The lattice parameter a and maximum atomic spin moment tabulated here were calculated for 9 crystals of space group P3m1. The calculations used rev-vdW-DF2 and were run in VASP 6.6.1. Mean atomic masses are included for reference. They are fixed by the composition and do not come from the calculations.

| crystal | a (Å) | max. spin moment of an atom (μB) | mean atomic mass (u) |
|---|---|---|---|
| Re4Te7Se | 3.63 | 0.35 | 143.08 |
| HfVSnSe6 | 3.69 | 1.32 | 91.33 |
| VMoSnSe6 | 3.56 | 1.23 | 82.16 |
| ZrVSnSe6 | 3.71 | 1.33 | 81.63 |
| TiVSnSe6 | 3.62 | 1.25 | 76.82 |
| ZrVSe3S | 3.56 | 1.20 | 68.52 |
| Mn2PBr | 3.87 | 3.48 | 55.19 |
| CuGe2SnO5 | 3.17 | 0.13 | 45.28 |
| TiSi5SnC5 | 3.10 | 0.15 | 30.59 |

The largest maximum atomic spin moment in the table belongs to Mn2PBr (3.48 μB). The smallest maximum atomic spin moment belongs to CuGe2SnO5 (0.13 μB). Taken as a whole, the table suggests that a larger lattice parameter a usually accompanies a larger maximum atomic spin moment. One departure from the trend involves VMoSnSe6 and Re4Te7Se. The maximum atomic spin moment is 1.23 μB for VMoSnSe6 and 0.35 μB for Re4Te7Se, whereas the lattice parameter a is 3.56 Å and 3.63 Å respectively, so the lattice parameter a of VMoSnSe6 is smaller despite its larger maximum atomic spin moment. Along the series TiVSnSe6 1.25 μB, ZrVSnSe6 1.33 μB, HfVSnSe6 1.32 μB, in which a single element is replaced by the one below it in the same group, the maximum atomic spin moment neither rises nor falls consistently.